In this section I turn to 9 point defects in crystals that contain aluminium. Their distance to the site's neighbours and maximum gap near the Fermi level, as listed below, come from calculations with r2SCAN that I carried out in VASP 6.6.1.

```
crystal,crystal structure,defect,mean distance to neighbours (Å),max. gap near the Fermi level (eV)
ZnAl2O4,spinel,"Sn-doped, cell of 28 atoms",2.1537,3.41
Al2GaN3,C222,"O-doped, cell of 24 atoms",1.9864,3.25
Al5Sb2P3,I-4m2,20% Zn,2.4041,0.58
Sc4AlN5,Immm,20% O,2.2631,0.96
AlGa3Sb2P2,Cm,"Te-doped, cell of 32 atoms",2.7102,0.43
GaAlN2,R-3m,12.5% Ge,2.1199,1.67
AlIn3As2P2,Pmm2,"Si-doped, cell of 32 atoms",2.5518,0.95
Al5GaN6,Cm,8.33% O,1.9576,3.90
Al2AsP,Cm,8.33% Cd,2.5778,1.39
```

By and large, distance to the site's neighbours and maximum gap near the Fermi level run against each other in this table. Consider Al2AsP with 8.33% Cd and Al5Sb2P3 with 20% Zn. The distance to the site's neighbours is 2.5778 Å for Al2AsP with 8.33% Cd and 2.4041 Å for Al5Sb2P3 with 20% Zn, so Al2AsP with 8.33% Cd has the larger distance to the site's neighbours. Its maximum gap near the Fermi level, however, is larger: 1.39 eV, as against 0.58 eV. No crystal in the table exceeds Te-doped AlGa3Sb2P2 in distance to the site's neighbours (2.7102 Å), and none falls below Al5GaN6 with 8.33% O (1.9576 Å). I have separated the 4 crystals that contain phosphorus from the rest. Their mean distance to the site's neighbours is 2.5610 Å, against 2.0961 Å for the others.